Take 10 crystals of the CsCl type. Their product of resistivity and mean free path, mean nearest-neighbour distance and elastic constant C12, as listed below, were obtained from PBE calculations in VASP.

| crystal | resistivity × mean free path (×10⁻¹⁶ Ω m²) | mean nearest-neighbour distance (Å) | C12 (GPa) |
|---|---|---|---|
| CaLi | 11.109 | 3.4402 | 13.18 |
| LuMg | 10.128 | 3.2261 | 38.77 |
| MgAu | 8.894 | 2.8596 | 73.03 |
| TaW | 6.236 | 2.8087 | 191.73 |
| ScRu | 6.385 | 2.7827 | 92.59 |
| ZnAu | 8.359 | 2.7605 | 114.45 |
| WMo | 7.316 | 2.7482 | 178.64 |
| MnZn | 13.928 | 2.5970 | 106.74 |
| MnNi | 8.160 | 2.5293 | 144.47 |
| AlNi | 7.342 | 2.5057 | 136.37 |

TaW has the highest elastic constant C12 here, 191.73 GPa. CaLi has the lowest, 13.18 GPa. Now compare the elastic constant C12 with the product of resistivity and mean free path. Crystals whose elastic constant C12 is higher mostly have a smaller product of resistivity and mean free path. This is a tendency, not a strict rule. MnNi and ScRu break the pattern. The elastic constant C12 of MnNi is higher: 144.47 GPa against 92.59 GPa. But its product of resistivity and mean free path is larger: 8.160 ×10⁻¹⁶ Ω m² against 6.385 ×10⁻¹⁶ Ω m².